### Results for bismuth-doped crystals: change in volume per atom, distance to the site's neighbours and substitution energy

Each row is one of 9 bismuth-doped crystals. The columns hold the change in volume per atom, distance to the site's neighbours and substitution energy. We calculated them in MACE with MACE-MPA-0.

```
crystal	crystal structure	defect	change in volume (%)	mean distance to neighbours (Å)	substitution energy (eV)
HfTiCN	P4/mmm	Bi-doped, cell of 32 atoms	3.17	2.380	7.589
FeSb3	Im-3	Bi-doped, cell of 32 atoms	0.47	2.622	0.358
Mg2As2O7	C2/m	Bi-doped, cell of 33 atoms	3.06	2.026	2.741
Cd5Hg2Te6Se	Imm2	Bi-doped, cell of 28 atoms	0.23	2.874	1.257
AlAs	zinc blende	Bi-doped, cell of 54 atoms	0.98	2.705	1.679
MgF2	Imma	Bi-doped, cell of 24 atoms	1.50	2.273	4.436
BaCaSb4	Pm	Bi-doped, cell of 24 atoms	0.75	3.035	0.079
CdHgTeS	P2	Bi-doped, cell of 24 atoms	0.55	2.958	0.670
Sr2SnO4	Cmce	Bi-doped, cell of 28 atoms	3.66	2.188	2.304
```

- Of all crystals here, Bi-doped Sr2SnO4 has the largest change in volume per atom: 3.66 %. Bi-doped Cd5Hg2Te6Se has the smallest change in volume per atom: 0.23 %.
- In most cases a higher substitution energy goes with a larger change in volume per atom.
- The tendency does not always hold. For Bi-doped Cd5Hg2Te6Se the substitution energy is 1.257 eV, for Bi-doped BaCaSb4 it is 0.079 eV. The change in volume per atom of Bi-doped Cd5Hg2Te6Se is 0.23 %, which is smaller than the 0.75 % of Bi-doped BaCaSb4.
- Bi-doped MgF2 and Bi-doped Sr2SnO4 are another exception. Bi-doped MgF2 has the higher substitution energy (4.436 eV against 2.304 eV). Yet its change in volume per atom is smaller: 1.50 % against 3.66 %.